**Distance to the site's neighbours, change in volume per atom and maximum gap near the Fermi level of point defects in crystals that contain arsenic**

The table lists the distance to the site's neighbours, change in volume per atom and maximum gap near the Fermi level of 15 point defects in crystals that contain arsenic. All values were calculated with PBEsol in VASP 6.6.1.

\begin{tabular}{lrrrrr}
\hline
crystal & crystal structure & defect & mean distance to neighbours (Å) & change in volume (\%) & max. gap near the Fermi level (eV) \\
\hline
Al5GaAs6 & Pmm2 & S-doped, cell of 24 atoms & 2.450 & -0.7 & 1.15 \\
Ca6As2Br3Cl3 & P-4m2 & S-doped, cell of 28 atoms & 2.783 & -0.3 & 1.56 \\
Al2AsP & P-4m2 & S-doped, cell of 32 atoms & 2.436 & -1.3 & 1.02 \\
AlGa2SbAs2 & Cm & 25\% Ge & 2.443 & 0.2 & 0.43 \\
NaZnAs & P4/nmm & 6.25\% Te, +2.25\% biaxial strain in the (001) plane & 2.845 & 0.9 & 0.38 \\
AlGa5As2P4 & P3m1 & 5\% Zn & 2.349 & -0.2 & 1.02 \\
Zn2Sn2AsP3 & C2 & 16.7\% S, −1\% biaxial strain in the (010) plane & 2.501 & 1.2 & 0.21 \\
Al7Sb3As2P2 & R3m & Si-doped, cell of 42 atoms & 2.440 & -0.1 & 0.59 \\
AlInAs2 & R3m & Zn-doped, cell of 32 atoms & 2.472 & -0.5 & 0.45 \\
B6AsP5 & Cm & 20\% Si & 2.036 & 1.4 & 0.39 \\
CdAs2O6 & P-31m & Si-doped, cell of 27 atoms & 1.788 & -1.5 & 2.31 \\
AlGaAsP & Pmm2 & 25\% Zn & 2.379 & -0.7 & 0.86 \\
Ga3As2P & Imm2 & Se-doped, cell of 30 atoms & 2.546 & 2.2 & 0.64 \\
Al3AsP2 & C222 & 12.5\% Se & 2.526 & 0.5 & 1.10 \\
GaAlAs2 & F-43m & 25\% Sn & 2.631 & 3.8 & 0.35 \\
\hline
\end{tabular}

As a rule, a larger change in volume per atom comes with a smaller maximum gap near the Fermi level here, with some exceptions. Al3AsP2 with 12.5% Se and Zn-doped AlInAs2 go against this. Al3AsP2 with 12.5% Se has the larger change in volume per atom (0.5 % against -0.5 %), yet its maximum gap near the Fermi level is larger (1.10 eV against 0.45 eV). S-doped Ca6As2Br3Cl3 and S-doped Al2AsP are another exception. S-doped Ca6As2Br3Cl3 has the larger change in volume per atom (-0.3 % against -1.3 %), yet its maximum gap near the Fermi level is larger than that of S-doped Al2AsP: 1.56 eV against 1.02 eV. The largest change in volume per atom belongs to GaAlAs2 with 25% Sn (3.8 %), the smallest change in volume per atom to Si-doped CdAs2O6 (-1.5 %).